## Results for iridium-doped crystals: change in volume per atom and distance to the site's neighbours

For this sheet I ran PET-OMAD-S calculations in UPET 0.3.1 on 12 iridium-doped crystals. The table gives the resulting change in volume per atom and distance to the site's neighbours.

| crystal | crystal structure | defect | change in volume (%) | mean distance to neighbours (Å) |
|---|---|---|---|---|
| Ag | fcc | Ir-doped, cell of 27 atoms | -0.754 | 2.839 |
| Pt | fcc | Ir-doped, cell of 27 atoms | -0.275 | 2.753 |
| In2Pt | antifluorite | Ir-doped, cell of 24 atoms | -0.203 | 2.735 |
| PdTe2 | Pa-3 | Ir-doped, cell of 24 atoms | -0.500 | 2.672 |
| Co3RhSi4 | R3 | Ir-doped, +1.6% biaxial strain in the (0001) plane, cell of 32 atoms | 0.146 | 2.615 |
| AlRh | CsCl type | Ir-doped, cell of 32 atoms | 0.134 | 2.578 |
| Ga4CuRu | Pmmm | Ir-doped, cell of 24 atoms | -0.121 | 2.574 |
| ZrPtSi2 | Pmn2_1 | Ir-doped, cell of 32 atoms | -0.187 | 2.532 |
| NiRuGe2 | Pmn2_1 | Ir-doped, cell of 32 atoms | 0.260 | 2.491 |
| BaSi2 | Pnma | Ir-doped, cell of 24 atoms | -0.487 | 2.461 |
| NiSi3P4 | I-42m | Ir-doped, cell of 32 atoms | 1.143 | 2.238 |
| RuO2 | P4_2/mnm | Ir-doped, cell of 24 atoms | 0.280 | 1.972 |

Crystals with a larger change in volume per atom mostly have a smaller distance to the site's neighbours. The tendency does not hold for Ir-doped Co3RhSi4 and Ir-doped BaSi2: although the change in volume per atom of Ir-doped Co3RhSi4 (0.146 %) is larger than that of Ir-doped BaSi2 (-0.487 %), the distance to the site's neighbours of Ir-doped Co3RhSi4 (2.615 Å) is larger than that of Ir-doped BaSi2 (2.461 Å). The distance to the site's neighbours is largest for Ir-doped Ag, with 2.839 Å, and smallest for Ir-doped RuO2, with 1.972 Å.